## Computed density and volume per atom for crystals of two elements

The following table holds density and volume per atom of 10 crystals of two elements, as computed with PBE+D4 in VASP 6.6.1. The mean atomic mass is not a calculated result. It follows directly from the formula.

| crystal | density (g/cm³) | mean atomic mass (u) | volume per atom (Å³) |
|---|---|---|---|
| PbS (WC type) | 7.6 | 120 | 26.3 |
| ZrB2 (P6/mmm) | 6.2 | 38 | 10.0 |
| FeI2 (CdI2 type) | 5.7 | 103 | 29.8 |
| SnSe (P4/nmm) | 5.6 | 99 | 29.2 |
| TiC (rock salt) | 5.0 | 30 | 10.0 |
| BaF2 (fluorite) | 4.8 | 58 | 20.3 |
| SiO2 (rutile) | 4.2 | 20 | 7.9 |
| NaI (rock salt) | 3.8 | 75 | 32.9 |
| SiO2 (P4_12_12) | 2.5 | 20 | 13.5 |
| BN (Fmm2) | 2.3 | 12 | 8.9 |

The volume per atom and the mean atomic mass tend to rise together here: a larger volume per atom usually comes with a higher mean atomic mass. Not every pair follows the pattern. For NaI and PbS, the volumes per atom are 32.9 Å³ and 26.3 Å³, so NaI has the larger volume per atom, yet the mean atomic masses are 75 u and 120 u, and the mean atomic mass of NaI is the lower one. The volume per atom is largest for NaI (32.9 Å³) and smallest for SiO2 (rutile) (7.9 Å³).